Listed are 11 crystals of space group P4mm together with their longitudinal speed of sound, elastic constant C13, Debye temperature and product of resistivity and mean free path. The numbers come from calculations with PBEsol, run in the unnamed code.

```
crystal    longitudinal speed of sound (km/s)  C13 (GPa)  elastic Debye temperature (K)  resistivity × mean free path (×10⁻¹⁶ Ω m²)
NbAlPtRu                                  5.4     199.57                         375.94                                        8.90
AlCuIrRu                                  5.5     211.71                         405.33                                        9.51
TiAlNiRh                                  6.1     175.29                         412.75                                        9.65
NbAlCuRh                                  6.1     148.11                         454.88                                        9.78
NbGaRhRu                                  5.6     208.81                         373.46                                       10.58
TaAlCuAg                                  4.9     125.38                         348.89                                       14.69
TiTaAlW                                   5.0     125.81                         350.99                                       18.14
Al3PtRhRu                                 5.9     135.47                         444.57                                       20.05
TiTaAlMo                                  5.5     121.24                         388.03                                       20.76
TiCuAgRu                                  5.2     120.95                         357.46                                       21.29
TaAl3Rh2                                  5.6     151.43                         392.50                                       21.89
```

As a rough rule in this set, the larger the product of resistivity and mean free path, the lower the elastic constant C13, with some pairs breaking the pattern. The trend does not hold for TaAl3Rh2 compared with TaAlCuAg. Although TaAl3Rh2 has the larger product of resistivity and mean free path, 21.89 ×10⁻¹⁶ Ω m² against 14.69 ×10⁻¹⁶ Ω m², its elastic constant C13 of 151.43 GPa is higher than the 125.38 GPa of TaAlCuAg.

Keep in mind that such calculations say nothing about whether each of these crystals can actually be made. Some are known only from calculations.